Table of lattice parameter a and transverse speed of sound for crystals of space group Pm-3

Using SevenNet with SevenNet-l3i5, we computed the lattice parameter a and transverse speed of sound of 8 crystals of space group Pm-3. The results are listed in the table.

```
crystal   a (Å)  transverse speed of sound (km/s)
V6NiGe   4.7234                              2.50
V6FeAu   4.7688                              2.43
Ta6HgSn  5.3231                              1.51
Ta6FeNi  5.1206                              2.11
Ta6SnSb  5.3155                              1.93
Ta6AlSi  5.1591                              2.23
FeNiW6   4.9477                              2.29
Mn6AlSi  4.4940                              3.84
```

Ta6HgSn came out with the largest lattice parameter a, 5.3231 Å, and Mn6AlSi with the smallest lattice parameter a, 4.4940 Å. I found that a higher transverse speed of sound usually went together with a smaller lattice parameter a. This did not hold for Ta6AlSi and Ta6FeNi. The transverse speed of sound of Ta6AlSi was higher, 2.23 km/s against 2.11 km/s, yet its lattice parameter a was larger, 5.1591 Å against 5.1206 Å. The 4 crystals that contain tantalum had a mean lattice parameter a of 5.2296 Å, while the mean for the remaining crystals was 4.7335 Å.